In what follows, 10 crystals of two elements are compared by their formation energy and density of states near the Fermi level, all calculated with PBE in CP2K.

```
crystal	structure	formation energy (eV/atom)	DOS within 0.2 eV of the Fermi level (states/eV per atom)
Ge3C	P-6m2	0.59	0.17
Sn3Te2	P2_1/m	-0.07	0.35
Ga2Pb	cubic Laves	0.02	0.44
AlMo3	Pm-3n	-0.23	0.46
AlIn3	P4/mmm	0.10	0.48
SnBi	NiAs type	0.09	0.54
HfPt5	F-43m	-0.52	0.56
RuO2	rutile	-1.02	0.59
Hf5Cd	P-62m	0.05	0.80
CrCo	P4/mmm	0.10	0.86
```

The formation energy ranges from -1.02 eV/atom for RuO2 to 0.59 eV/atom for Ge3C. Across these crystals, the formation energy does not follow the density of states near the Fermi level in any evident way.